# Calculated density and volume per atom of crystals of space group I-4m2 that contain selenium

The table below lists the density and volume per atom of 7 crystals of space group I-4m2 that contain selenium, calculated with MACE-MPA-0+D3(BJ) in MACE. Whereas the other quantities were calculated, the mean atomic mass is fixed by the chemical formula.

```
crystal	mean atomic mass (u)	density (g/cm³)	volume per atom (Å³)
Be4CdSe5	54.33	4.76	18.945
Zn4CdSe5	76.88	5.34	23.921
ZnCd2Se3	87.85	5.46	26.735
ZrHfSe4	97.60	6.45	25.130
Cd3Te2Se	111.90	5.65	32.907
Hg5SeS4	121.02	7.50	26.788
CdHg4Se5	130.96	7.35	29.578
```

Of the crystals in the table, Cd3Te2Se has the largest volume per atom (32.907 Å³) and Be4CdSe5 the smallest (18.945 Å³). A tendency can be observed for the mean atomic mass to be higher in crystals whose volume per atom is larger, though not without exceptions. The tendency does not hold for ZnCd2Se3 and ZrHfSe4. The volume per atom is 26.735 Å³ for ZnCd2Se3 and 25.130 Å³ for ZrHfSe4, but the mean atomic mass of ZnCd2Se3, 87.85 u, is lower than the 97.60 u of ZrHfSe4. ZnCd2Se3 and Hg5SeS4 have nearly the same volume per atom (26.735 Å³ and 26.788 Å³), yet their mean atomic mass differs clearly (87.85 u against 121.02 u).